Computed work function, surface energy and density of states near the Fermi level of selected films that contain scandium

The work function, surface energy and density of states near the Fermi level shown for the following 11 films that contain scandium were obtained by calculation, with PBEsol as the method and VASP 6.6.1 as the code.

| crystal | crystal structure | film | work function (eV) | surface energy (J/m²) | DOS within 0.2 eV of the Fermi level (states/eV per atom) |
|---|---|---|---|---|---|
| NaLi6Sc(10-10) | R-3m | 7.2 Å | 2.8 | 0.47 | 0.9 |
| ScGe(010) | Cmcm | 10.0 Å | 2.8 | 1.14 | 0.6 |
| ScSe(001) | rock salt | 16.2 Å | 3.3 | 0.44 | 0.6 |
| ScBC(11-20) | P6_3/mmc | 4.4 Å | 3.4 | 2.49 | 0.5 |
| ScVB2(100) | Pmn2_1 | 7.6 Å | 3.6 | 2.71 | 0.5 |
| LiSc2Pt(110) | Heusler | 9.2 Å | 3.8 | 1.39 | 1.0 |
| Sc2In(11-20) | P6_3/mmc | 10.0 Å | 3.8 | 1.26 | 1.3 |
| ScHf2C3(10-10) | P-3m1 | 11.3 Å | 4.0 | 3.90 | 0.4 |
| ScTaFeRu(110) | P4mm | 6.6 Å | 4.4 | 2.53 | 1.0 |
| ScTaAlGa(110) | Pmm2 | 9.4 Å | 4.4 | 1.58 | 0.8 |
| ScBN2(001) | C2/m | 14.6 Å | 4.4 | 0.58 | 0.1 |

At 1.3 states/eV per atom, the density of states near the Fermi level of Sc2In(11-20) is the highest in the set. At the other end is ScBN2(001), with 0.1 states/eV per atom. No clear trend links the surface energy to the density of states near the Fermi level in the data shown. For ScBC(11-20) and ScTaFeRu(110), the surface energy is almost the same (2.49 J/m² against 2.53 J/m²), whereas the density of states near the Fermi level differs clearly (0.5 states/eV per atom against 1.0 states/eV per atom).